Below are the elastic constant C44, bulk modulus and minimum optical phonon frequency of 13 crystals of four elements. All values come from SevenNet-0 calculations run in SevenNet 0.13.0.

```json
[
  {"crystal": "CoCuW8Si2 (P422)", "C44 (GPa)": 73.4, "bulk modulus (GPa)": 297, "min. optical phonon at Γ (cm⁻¹)": 64},
  {"crystal": "ZrHf2CN2 (I4mm)", "C44 (GPa)": 89.4, "bulk modulus (GPa)": 239, "min. optical phonon at Γ (cm⁻¹)": 92},
  {"crystal": "Al2CoPtRu2 (P4mm)", "C44 (GPa)": 69.1, "bulk modulus (GPa)": 198, "min. optical phonon at Γ (cm⁻¹)": 66},
  {"crystal": "CsLaSn2O6 (P4/mmm)", "C44 (GPa)": 75.0, "bulk modulus (GPa)": 138, "min. optical phonon at Γ (cm⁻¹)": -31},
  {"crystal": "ZnCdSn2O4 (P4/mmm)", "C44 (GPa)": 17.7, "bulk modulus (GPa)": 119, "min. optical phonon at Γ (cm⁻¹)": -286},
  {"crystal": "ZnCrFeHg (P4mm)", "C44 (GPa)": 47.9, "bulk modulus (GPa)": 118, "min. optical phonon at Γ (cm⁻¹)": 85},
  {"crystal": "GeSnCO (R3m)", "C44 (GPa)": 28.6, "bulk modulus (GPa)": 103, "min. optical phonon at Γ (cm⁻¹)": 94},
  {"crystal": "MgSc2N2F2 (F-43m)", "C44 (GPa)": 36.6, "bulk modulus (GPa)": 96, "min. optical phonon at Γ (cm⁻¹)": 74},
  {"crystal": "Mg4Zn4Se3S5 (R3m)", "C44 (GPa)": 19.4, "bulk modulus (GPa)": 57, "min. optical phonon at Γ (cm⁻¹)": 28},
  {"crystal": "Al2GaBSb4 (P3m1)", "C44 (GPa)": 11.5, "bulk modulus (GPa)": 47, "min. optical phonon at Γ (cm⁻¹)": 27},
  {"crystal": "Al2In2BiAs3 (R3m)", "C44 (GPa)": 14.9, "bulk modulus (GPa)": 47, "min. optical phonon at Γ (cm⁻¹)": 30},
  {"crystal": "NbCrS2O10 (P4)", "C44 (GPa)": 35.5, "bulk modulus (GPa)": 40, "min. optical phonon at Γ (cm⁻¹)": 82},
  {"crystal": "KIn2AgSe2 (P-3m1)", "C44 (GPa)": 11.8, "bulk modulus (GPa)": 36, "min. optical phonon at Γ (cm⁻¹)": 42}
]
```

Of the crystals in the table, CoCuW8Si2 has the highest bulk modulus, at 297 GPa, and KIn2AgSe2 has the lowest bulk modulus, at 36 GPa. In general, a higher bulk modulus goes with a higher elastic constant C44 in this table.

ZnCdSn2O4 is an exception to this: its bulk modulus is higher than that of MgSc2N2F2 (119 GPa against 96 GPa), yet its elastic constant C44 is lower (17.7 GPa against 36.6 GPa). A further case concerns Mg4Zn4Se3S5 and NbCrS2O10. Here Mg4Zn4Se3S5 has the higher bulk modulus, 57 GPa against 40 GPa for NbCrS2O10, and its elastic constant C44 (19.4 GPa) is still lower than that of NbCrS2O10 (35.5 GPa).

The table reports imaginary phonon frequencies as negative values. A structure with one or more of these is not stable in this form.